## A look at distance to the site's neighbours and change in volume per atom across point defects in crystals that contain nitrogen

So what's in the table: 11 point defects in crystals that contain nitrogen, with distance to the site's neighbours and change in volume per atom for each, worked out using PET-MAD-S 1.6 in UPET.

```
crystal    crystal structure                      defect  mean distance to neighbours (Å)  change in volume (%)
B2AsN                     Pm                    16.7% Si                             2.49                  33.0
Sc3AlN4                 Cmmm  Ge-doped, cell of 32 atoms                             2.41                   5.5
YSc2N3                  C2/c                     16.7% C                             2.35                   2.1
Hf4CN3                 Pm-3m                     12.5% P                             2.43                   1.6
Ga2InN3                   R3                     16.7% O                             2.12                   1.4
Ti2CN                   Pmmm                    4.17% Zr                             2.19                   1.2
Nb2W3C2N3              P-6m2   B-doped, cell of 40 atoms                             2.24                   0.4
Ta2N                   P-31m                     11.1% O                             2.18                   0.3
AlW2N               P6_3/mmc   O-doped, cell of 32 atoms                             2.23                   0.1
Ti4AlN5                 R-3m                     6.67% O                             2.20                   0.1
Ta2Mo2CN               I-4m2   W-doped, cell of 30 atoms                             2.13                  -0.1
```

Of all the crystals listed, B2AsN with 16.7% Si comes out with the largest distance to the site's neighbours, 2.49 Å, while Ga2InN3 with 16.7% O has the smallest, 2.12 Å. Roughly speaking, crystals with a larger distance to the site's neighbours tend to have a larger change in volume per atom too. O-doped AlW2N and Ga2InN3 with 16.7% O don't follow the trend. The distance to the site's neighbours of O-doped AlW2N is 2.23 Å, that of Ga2InN3 with 16.7% O 2.12 Å, yet O-doped AlW2N has the smaller change in volume per atom: 0.1 % against 1.4 %.